In this round I calculated band gaps for 8 crystals that contain tellurium using Quantum ESPRESSO with PBE, and I list the values here. All structures were relaxed beforehand with rev-vdW-DF2, and I kept them fixed for the calculations reported here. I list the mean atomic mass for reference. It comes from the chemical formula, not from the calculations.

```
crystal           mean atomic mass (u)  band gap (eV)
Ge3PbTe2SeS (Pm)                 98.92           0.31
WMoTe2Se2 (P3m1)                115.49           0.68
Ge2Te5SeC (P3m1)                 97.14           0.00
TiSiTe2 (Pmm2)                   82.79           0.00
Ge3PbTe3S (Pm)                  104.99           0.39
CdSnTe2 (P-6m2)                 121.58           0.00
MnBiTe3 (C2/m)                  129.34           0.00
SnBi4Te7 (P-3m1)                153.99           0.33
```

The mean atomic mass of Ge3PbTe2SeS, 98.92 u, is close to that of Ge2Te5SeC, 97.14 u. The band gap is not, since I get 0.31 eV and 0.00 eV. Knowing the mean atomic mass of a crystal here tells me little about its band gap.